# Densities of states near the Fermi level for a set of crystals of space group P-6m2

The densities of states near the Fermi level shown below were computed for 16 crystals of space group P-6m2 using PBE in PySCF 2.15.1. The crystal structures entering these calculations had been relaxed with PBEsol in a prior step. The mean atomic mass listed in the table follows from the formula alone and was not computed.

| crystal | mean atomic mass (u) | DOS within 0.2 eV of the Fermi level (states/eV per atom) |
|---|---|---|
| InAu2Bi | 179.44 | 0.344 |
| GeSnPb2 | 151.44 | 0.475 |
| Re3N | 143.16 | 0.442 |
| Ta2GeSn | 138.31 | 0.951 |
| In2Ag3Au | 125.04 | 0.227 |
| In2Cu3Au | 102.87 | 0.209 |
| Cu4Te3Se | 89.49 | 0.418 |
| NbW2CN2 | 83.44 | 0.297 |
| TaNbCo6 | 78.43 | 0.891 |
| RuWCN | 77.73 | 0.653 |
| Co2Pd | 74.76 | 0.926 |
| Fe2Pd | 72.70 | 1.059 |
| HfVN2 | 64.36 | 0.442 |
| Si2GeSn | 61.88 | 0.133 |
| RuMoCN | 55.76 | 0.686 |
| Ti4AlGaC2 | 39.02 | 0.336 |

The highest density of states near the Fermi level in the table belongs to Fe2Pd (1.059 states/eV per atom), and the lowest to Si2GeSn (0.133 states/eV per atom). Within this table, the density of states near the Fermi level and the mean atomic mass show no clear relation to each other. Averaged over the 3 crystals that contain indium, the density of states near the Fermi level is 0.260 states/eV per atom, while the remaining crystals average 0.593 states/eV per atom.